Crystals of three elements: minimum direct gap, shear modulus and elastic constant C11

All values in the table are calculated results: the minimum direct gap, shear modulus and elastic constant C11 of 10 crystals of three elements, obtained with AM05 in Quantum ESPRESSO.

```
crystal                     minimum direct gap (eV)  shear modulus (GPa)  C11 (GPa)
VFeP (half-Heusler)                             1.0               121.59        384
ZrCoAs (half-Heusler)                           2.0                91.00        304
VFeBi (half-Heusler)                            1.0                29.94        269
LuYO3 (P3m1)                                    4.5                46.36        265
TiCO4 (F-43m)                                   3.8                35.31        169
MgCdSe2 (P-4m2)                                 1.5                15.77         74
MgCdTe2 (P-4m2)                                 1.5                13.30         58
CsGeCl3 (cubic perovskite)                      0.8                15.55         58
CsGeBr3 (cubic perovskite)                      0.5                13.62         51
CsGeI3 (cubic perovskite)                       0.4                11.70         42
```

When we compare the elastic constant C11 with the shear modulus, we see that a higher elastic constant C11 usually comes with a higher shear modulus. One case that goes against this is VFeBi compared with LuYO3. With an elastic constant C11 of 269 GPa against 265 GPa, VFeBi has the higher elastic constant C11, but its shear modulus of 29.94 GPa is lower than the 46.36 GPa of LuYO3.

Of all the crystals in the table, VFeP has the highest shear modulus (121.59 GPa) and CsGeI3 the lowest (11.70 GPa). We can follow a single element down its group in CsGeCl3 15.55 GPa, CsGeBr3 13.62 GPa, CsGeI3 11.70 GPa. The shear modulus decreases at each step. We split the table into the 3 crystals that contain germanium and the others. The mean shear modulus is 13.62 GPa for the first group and 50.47 GPa for the second.